The table lists the change in volume per atom, gap between filled and empty levels and distance to the site's neighbours of 8 point defects in crystals that contain selenium. All values were calculated with r2SCAN in the unnamed code.

| crystal | crystal structure | defect | change in volume (%) | gap between filled and empty levels (eV) | mean distance to neighbours (Å) |
|---|---|---|---|---|---|
| Cd5Se4S | Imm2 | 12.5% Br | 3.08 | 0.000 | 2.91 |
| AlCuSe2 | I-42d | 10% Ag | 1.32 | 1.478 | 2.61 |
| CuBSe2 | I-42d | Ag-doped, cell of 40 atoms | 1.38 | 1.742 | 2.54 |
| BeSe | zinc blende | I-doped, cell of 54 atoms | 1.10 | 0.000 | 2.52 |
| Cd8Se3S5 | P3m1 | 12.5% Al | -1.16 | 0.000 | 2.50 |
| MgSe | wurtzite | 6.25% S | -0.92 | 3.384 | 2.48 |
| Cu2ZnSnSe4 | I-42m | 12.5% Ge | -0.07 | 0.000 | 2.47 |
| InHgPSe | R3m | 25% Ga | -3.07 | 0.232 | 2.44 |

Compare MgSe with 6.25% S and Cu2ZnSnSe4 with 12.5% Ge. Their distance to the site's neighbours is close, at 2.48 Å and 2.47 Å. Their gap between filled and empty levels is far apart, at 3.384 eV and 0.000 eV. Knowing the distance to the site's neighbours of a crystal in this table says little about its gap between filled and empty levels.